**Calculated change in volume per atom, distance to the site's neighbours and maximum gap near the Fermi level of point defects in crystals that contain oxygen**

All entries in the table below, the change in volume per atom, distance to the site's neighbours and maximum gap near the Fermi level of 10 point defects in crystals that contain oxygen, are results of calculations with r2SCANh performed in the unnamed code.

```
crystal    crystal structure                      defect  change in volume (%)  mean distance to neighbours (Å)  max. gap near the Fermi level (eV)
ScTaO4                  P2/c                      25% Ir                −0.644                           1.9657                                 2.0
Mg2VO3                  Immm   N-doped, cell of 36 atoms                −0.020                           2.0826                                 2.4
Si2N2O                Cmc2_1   W-doped, cell of 60 atoms                 1.602                           1.9414                                 2.6
Sc2Ge2O7                C2/m  Se-doped, cell of 33 atoms                 2.330                           2.2051                                 4.6
ZnAg2SiO4                 Pc  Hg-doped, cell of 32 atoms                 2.352                           2.2161                                 1.6
Sr3SiO                  Pnma   S-doped, cell of 40 atoms                 4.155                           2.7998                                 1.2
PbO2                    Pbcn   S-doped, cell of 24 atoms                 4.640                           2.4884                                 0.3
GeNi2O4               spinel  Br-doped, cell of 28 atoms                 5.650                           2.3713                                 0.8
Ca2SnO4                 Pbam  As-doped, cell of 28 atoms                 6.419                           2.6490                                 1.2
BaTiO3                  P4mm  Ge-doped, cell of 30 atoms                11.514                           2.4091                                 1.6
```

- Crystals with a larger maximum gap near the Fermi level mostly show a smaller distance to the site's neighbours, even if a few do not follow this pattern.
- Compare Se-doped Sc2Ge2O7 with ScTaO4 with 25% Ir. Although Se-doped Sc2Ge2O7 has the larger maximum gap near the Fermi level (4.6 eV versus 2.0 eV), its distance to the site's neighbours of 2.2051 Å is larger than that of ScTaO4 with 25% Ir, which is 1.9657 Å.
- Of the crystals in the table, Se-doped Sc2Ge2O7 has the largest maximum gap near the Fermi level, at 4.6 eV, and S-doped PbO2 the smallest, at 0.3 eV.